**Table of distance to the site's neighbours and change in volume per atom for point defects in crystals that contain gallium**

The following entries cover 13 point defects in crystals that contain gallium. Their distance to the site's neighbours and change in volume per atom are calculated values, obtained with MACE-MPA-0 in MACE.

```
crystal     crystal structure                                              defect  mean distance to neighbours (Å)  change in volume (%)
Ga2O3                    R-3c                                              25% Ge                           2.0241                   4.0
Ga2AsP                    R3m                                            7.14% Si                           2.3531                  -0.8
Al5GaN6                    Cm                                             16.7% C                           1.9290                   1.5
GaInO3                    R32                          Zn-doped, cell of 40 atoms                           2.2042                  -0.9
Al2GaCo3               P4/mmm                          Cu-doped, cell of 24 atoms                           2.4890                  -0.4
AlGaPN                    R3m                                            14.3% Mg                           2.0230                  -0.8
Al2Ga2InP5               Imm2                                              25% Si                           2.3066                  -1.0
Ta3BeGa                  Cmmm                          Sn-doped, cell of 30 atoms                           2.7717                   1.7
GaCdSbS                   R3m                          Hg-doped, cell of 28 atoms                           2.7506                   1.5
AlGa2PN2                   Cm                                            16.7% Zn                           2.1640                   0.4
GaInP2                    R3m  14.3% Pb, +1.5% biaxial strain in the (0001) plane                           2.7461                   1.2
ScGaN2                   R-3m                          Mg-doped, cell of 28 atoms                           2.2259                   0.6
ScGaO3                   C2/m                                             16.7% N                           2.0414                   0.8
```

No consistent connection between the distance to the site's neighbours and the change in volume per atom can be seen among these crystals. The distances to the site's neighbours of Ga2O3 with 25% Ge and AlGaPN with 14.3% Mg, 2.0241 Å and 2.0230 Å, are nearly equal, whereas their changes in volume per atom, 4.0 % and -0.8 %, are distinctly apart. Splitting the table gives a mean distance to the site's neighbours of 2.0855 Å for the 4 crystals that contain nitrogen and of 2.4096 Å for all others. The distance to the site's neighbours ranges from 1.9290 Å for Al5GaN6 with 16.7% C to 2.7717 Å for Sn-doped Ta3BeGa.